Listed below are 7 point defects in crystals that contain antimony with their maximum gap near the Fermi level and change in volume per atom, calculated in VASP 6.6.1 at the r2SCAN level.

```
crystal      crystal structure                      defect  max. gap near the Fermi level (eV)  change in volume (%)
AlInSbAs                   R3m  Zn-doped, cell of 28 atoms                               0.312                  -0.4
CsRbAgSbCl6              F-43m  Zn-doped, cell of 40 atoms                               1.510                  -4.2
Mg3SbAs                   Pmm2                    12.5% Ge                               0.633                  -1.4
YPtSb             half-Heusler                      25% Ge                               0.463                  -1.7
Al3Ga4SbAs6              I-4m2                     8.33% C                               1.104                  -4.4
Al2InSbAs2                P3m1                      25% Se                               0.503                  -1.3
AlGa3Sb4                 P-43m  Ge-doped, cell of 32 atoms                               0.265                   1.0
```

- In the table, the change in volume per atom of Ge-doped AlGa3Sb4 (1.0 %) is the largest, and that of Al3Ga4SbAs6 with 8.33% C (-4.4 %) the smallest.
- Crystals with a larger change in volume per atom tend to have a smaller maximum gap near the Fermi level.
- The tendency does not hold for Zn-doped CsRbAgSbCl6 compared with Al3Ga4SbAs6 with 8.33% C. Although the change in volume per atom of Zn-doped CsRbAgSbCl6 is larger, at -4.2 % against -4.4 %, its maximum gap near the Fermi level of 1.510 eV is larger than the 1.104 eV of Al3Ga4SbAs6 with 8.33% C.